Values: band gaps of 12 crystals that contain tellurium, obtained from B3PW91 calculations run in PySCF 2.15.1. The geometries come from an earlier relaxation with PBE+D3(BJ). Unlike the other columns, the mean atomic mass is fixed by the formula.

```
crystal	mean atomic mass (u)	band gap (eV)
LaGaTe3 (P3m1)	118.29	1.0
Bi2Te2Se (R3m)	150.43	1.1
Ga2TeSe (P-6m2)	86.50	1.2
MoTeSe (R3m)	100.84	1.5
BiSbTe3 (R3m)	142.71	0.6
Al4Te2SeS (P3m1)	59.27	2.0
LaInTe3 (P3m1)	127.31	1.4
LaScTe3 (P3m1)	113.33	2.0
Al2TeSe (P-6m2)	65.13	1.9
AlGaTeSe (P3m1)	75.82	1.8
LaAlTe3 (P3m1)	109.74	1.4
MoTeSe (P6_3mc)	100.84	1.4
```

Going down the group, the band gap does not change monotonically: LaAlTe3 1.4 eV, LaGaTe3 1.0 eV, LaInTe3 1.4 eV. In most pairs of crystals, the one with the higher mean atomic mass has the smaller band gap.

LaScTe3 goes against this: its mean atomic mass is higher than that of Ga2TeSe (113.33 u against 86.50 u), yet its band gap is larger (2.0 eV against 1.2 eV). Mean band gap: 1.8 eV for the 4 crystals that contain aluminium, 1.3 eV for the rest.